Below are the minimum direct gaps of 10 crystals that contain germanium. These were computed, not measured. We used LDA as run in FLEUR. A prior relaxation with PBE+D3(BJ) supplied the crystal structures. Unlike the other columns, the mean atomic mass was not computed. It was derived from the formula.

```
crystal,structure,minimum direct gap (eV),mean atomic mass (u)
LaYGeI2,R3m,0.352,110.8
BaGeCO,P3m1,1.001,59.5
SrGeCO,P3m1,1.410,47.1
GeC,P6_3/mmc,1.194,42.3
Ge2CO2,I-4m2,1.314,37.9
GeO2,rutile,1.287,34.9
GeO2,I4/m,2.623,34.9
GeO2,P-3m1,3.023,34.9
GeSiC2,P-6m2,1.517,31.2
MgGeO3,P4mm,2.316,29.0
```

- A larger minimum direct gap generally went with a lower mean atomic mass. This was a tendency, not a strict rule.
- Compare SrGeCO with GeO2 (rutile). The minimum direct gap of SrGeCO was 1.410 eV, that of GeO2 (rutile) was 1.287 eV. The mean atomic mass came to 47.1 u and 34.9 u. So the mean atomic mass of SrGeCO was higher, against the tendency.
- Of all the crystals, GeO2 (P-3m1) reached the largest minimum direct gap: 3.023 eV. LaYGeI2 had the smallest minimum direct gap: 0.352 eV.